## Longitudinal speed of sound, maximum zone-centre phonon frequency without LO shift and minimum optical phonon frequency of crystals of space group Pmm2

For 10 crystals of space group Pmm2, the table gives longitudinal speed of sound, maximum zone-centre phonon frequency without LO shift and minimum optical phonon frequency as calculated with PET-OMat-S in UPET.

```
crystal    longitudinal speed of sound (km/s)  max. phonon at Γ, no LO shift (cm⁻¹)  min. optical phonon at Γ (cm⁻¹)
Ag2AuIr                                 3.545                                   180                             39.1
MnFePdPt                                4.595                                   225                             98.2
Co2NiIr                                 5.058                                   259                            119.4
Co2NiPd                                 5.333                                   273                            115.1
Ga6Sb5P                                 4.112                                   319                             42.8
AlGaInAs3                               4.603                                   361                             41.4
TiTaW2Si4                               5.206                                   409                             59.5
VRe3P4                                  5.790                                   471                             88.9
AlGaPN                                  7.228                                   547                            150.7
InBAsP                                  4.797                                   579                             85.0
```

Minimum optical phonon frequency and longitudinal speed of sound tend to rise together, with a higher minimum optical phonon frequency mostly paired with a higher longitudinal speed of sound. MnFePdPt and TiTaW2Si4 run against this: MnFePdPt has the higher minimum optical phonon frequency (98.2 cm⁻¹ against 59.5 cm⁻¹), yet its longitudinal speed of sound is lower (4.595 km/s against 5.206 km/s). AlGaPN has the highest minimum optical phonon frequency, 150.7 cm⁻¹, and Ag2AuIr the lowest, 39.1 cm⁻¹.